The table lists the mean nearest-neighbour distance, shear modulus and Poisson's ratio of 10 crystals that contain nickel, calculated with SevenNet-0 in SevenNet 0.13.0.

| crystal | mean nearest-neighbour distance (Å) | shear modulus (GPa) | Poisson's ratio |
|---|---|---|---|
| In8NiAg3 (P422) | 2.8295 | 2.7 | 0.475 |
| Mn2ZnNi (P4/mmm) | 2.5507 | 49.4 | 0.325 |
| YHfNi4 (F-43m) | 2.6154 | 37.2 | 0.389 |
| CoNi3Si2 (Pmc2_1) | 2.3086 | 50.2 | 0.372 |
| NiCu3 (Cu3Au type) | 2.5389 | 41.7 | 0.374 |
| NiIr3Si2Ge2 (Fmm2) | 2.4672 | 34.6 | 0.412 |
| NiPtSiGe (Pmn2_1) | 2.3944 | 26.7 | 0.410 |
| NiPt (P4/mmm) | 2.6410 | 70.9 | 0.364 |
| CoNi2Cu (Pmm2) | 2.4505 | 58.7 | 0.360 |
| Mn2Fe3Ni4Pd (P4mm) | 2.4796 | 56.4 | 0.315 |

Sorting by mean nearest-neighbour distance leaves the Poisson's ratio without a recognizable pattern.